This table brings together the effective hole mass, mean nearest-neighbour distance, effective electron mass and density of 7 crystals of space group P-3m1 that contain oxygen. The numbers come from calculations with r2SCAN in VASP 6.6.1.

| crystal | hole mass (mₑ) | mean nearest-neighbour distance (Å) | electron mass (mₑ) | density (g/cm³) |
|---|---|---|---|---|
| InAu2BiO4 | 1.590 | 2.10 | 0.47 | 9.825 |
| La2LuAl3O9 | 0.853 | 2.02 | 0.52 | 7.151 |
| ZrHf2O6 | 0.711 | 2.18 | 1.12 | 9.339 |
| AlAu2BiO4 | 0.461 | 2.07 | 0.34 | 10.306 |
| Ga2O3 | 0.895 | 1.95 | 0.29 | 5.860 |
| Bi2O3 | 1.021 | 2.37 | 0.29 | 10.073 |
| GaAu2BiO4 | 0.511 | 2.09 | 0.46 | 10.370 |

Moving down a group changes the effective electron mass in a steady upward way here: AlAu2BiO4 0.34 mₑ, GaAu2BiO4 0.46 mₑ, InAu2BiO4 0.47 mₑ. In this table, the effective hole mass and the effective electron mass show no clear relation to each other. The mean effective electron mass is 0.39 mₑ among the 4 crystals that contain bismuth and 0.64 mₑ among the rest.

These results don't show which of the crystals can be made in practice, and a few of them exist only on paper.